For 12 crystals that contain silver the calculated band gaps are given below. The calculations used HSE06 and were run in PySCF 2.15.1. The structures used here come from earlier relaxations with PBE. The mean atomic mass needs no calculation, since it follows from the formula of each crystal.

| crystal | structure | band gap (eV) | mean atomic mass (u) |
|---|---|---|---|
| LaAgSO | P4/nmm | 2.2 | 73.71 |
| Ag3BrCl2 | P-6m2 | 1.5 | 79.07 |
| Ag4Br3Cl | Pm-3m | 1.4 | 88.33 |
| Ag3I2Br | P-3m1 | 1.4 | 109.55 |
| Ag3IBr2 | P-3m1 | 1.4 | 101.72 |
| Ag3I2Br | P-6m2 | 1.4 | 109.55 |
| BaAg2SnS4 | I222 | 1.1 | 75.00 |
| Ag2GePbSe4 | I-4 | 1.0 | 101.43 |
| InAgS2 | I-42d | 1.0 | 71.70 |
| LaAgSO | P3m1 | 0.8 | 73.71 |
| InAgSeS | I2_12_12_1 | 0.7 | 83.43 |
| AgInTe2 | I-42d | 0.5 | 119.47 |

Band gap and mean atomic mass do not appear to be connected in any clear way here. For the 3 entries that contain indium, the mean band gap is 0.7 eV. The remaining entries give 1.4 eV.